Calculated band gap, electron affinity and ionisation energy of films with (110) faces

For 7 films with (110) faces, the table gives the band gap, electron affinity and ionisation energy as obtained from MS2 calculations carried out with VASP 6.6.1. The geometries entering these calculations come from an earlier relaxation with r2SCAN.

| crystal | crystal structure | film | band gap (eV) | electron affinity (eV) | ionisation energy (eV) |
|---|---|---|---|---|---|
| HfSnS4(110) | Imma | 10.4 Å | 1.43 | 5.0 | 6.410 |
| InN(110) | zinc blende | 10.6 Å | 0.45 | 4.8 | 5.238 |
| InSb(110) | zinc blende | 9.2 Å | 0.83 | 3.9 | 4.693 |
| CdSe(110) | zinc blende | 4.4 Å | 2.14 | 3.7 | 5.862 |
| Pb2SeS(110) | P4/mmm | 9.0 Å | 0.86 | 3.6 | 4.484 |
| MgO(110) | zinc blende | 21.2 Å | 3.21 | 2.4 | 5.585 |
| Na2Se(110) | antifluorite | 4.8 Å | 2.53 | 2.0 | 4.501 |

There is a general tendency in the table for the band gap to be smaller when the electron affinity is larger. HfSnS4(110) and InSb(110) go against this trend. HfSnS4(110) has the larger electron affinity of the two (5.0 eV against 3.9 eV), yet its band gap, 1.43 eV, is larger than that of InSb(110), 0.83 eV. Of the crystals listed, HfSnS4(110) has the largest electron affinity, 5.0 eV, and Na2Se(110) the smallest, 2.0 eV.